**Elemental crystals compared by density of states near the Fermi level, mean nearest-neighbour distance and product of resistivity and mean free path**

This table covers 7 elemental crystals. Its columns give the density of states near the Fermi level, mean nearest-neighbour distance and product of resistivity and mean free path, computed with rSCAN using VASP.

\begin{tabular}{lrrrr}
\hline
crystal & structure & DOS within 0.2 eV of the Fermi level (states/eV per atom) & mean nearest-neighbour distance (Å) & resistivity × mean free path (×10⁻¹⁶ Ω m²) \\
\hline
Au & fcc & 0.3 & 2.92 & 8.55 \\
Al & hcp & 0.4 & 2.83 & 4.90 \\
Al & bcc & 0.4 & 2.76 & 4.57 \\
Mo & bcc & 0.6 & 2.73 & 6.17 \\
Ir & fcc & 0.9 & 2.72 & 3.74 \\
Pt & fcc & 1.8 & 2.79 & 3.62 \\
Pd & fcc & 2.1 & 2.76 & 4.43 \\
\hline
\end{tabular}

Now compare the density of states near the Fermi level with the product of resistivity and mean free path. Crystals whose density of states near the Fermi level is higher mostly have a smaller product of resistivity and mean free path. This is a tendency, not a strict rule. Mo and Al (bcc) break the pattern. The density of states near the Fermi level of Mo is higher: 0.6 states/eV per atom against 0.4 states/eV per atom. But its product of resistivity and mean free path is larger: 6.17 ×10⁻¹⁶ Ω m² against 4.57 ×10⁻¹⁶ Ω m². Au has the largest product of resistivity and mean free path here, 8.55 ×10⁻¹⁶ Ω m². Pt has the smallest, 3.62 ×10⁻¹⁶ Ω m².